Reading a table of point defects in crystals that contain oxygen: distance to the site's neighbours, maximum atomic spin moment, change in volume per atom and gap between filled and empty levels

For this exercise we take 8 point defects in crystals that contain oxygen and tabulate their distance to the site's neighbours, maximum atomic spin moment, change in volume per atom and gap between filled and empty levels. Every value was calculated with r2SCAN, using the unnamed code.

```
crystal	crystal structure	defect	mean distance to neighbours (Å)	max. spin moment of an atom (μB)	change in volume (%)	gap between filled and empty levels (eV)
In2CdO4	spinel	6.25% Mg	2.130	0.1	-0.84	0.000
Si3GeO8	P2/m	Bi-doped, cell of 48 atoms	2.108	0.2	5.09	0.486
MgAl2O4	spinel	Zn-doped, cell of 56 atoms	2.035	0.2	0.87	0.000
Ba2ZrO4	I4/mmm	Cs-doped, cell of 35 atoms	3.062	0.2	1.08	0.000
Mg2BiAsO6	Cmcm	4.17% P	2.189	0.4	3.16	1.204
YNbO4	C2/c	12.5% N	1.985	0.6	1.37	1.100
La2MgHfO6	P2_1/c	4.17% N	2.333	0.7	0.52	1.240
ZrTiPb2O6	P4mm	V-doped, cell of 40 atoms	1.672	0.7	-0.40	1.323
```

As a general tendency, where the maximum atomic spin moment is larger, the gap between filled and empty levels is larger too. Compare YNbO4 with 12.5% N with Mg2BiAsO6 with 4.17% P. The maximum atomic spin moment of YNbO4 with 12.5% N is larger (0.6 μB against 0.4 μB), while its gap between filled and empty levels is smaller (1.100 eV against 1.204 eV).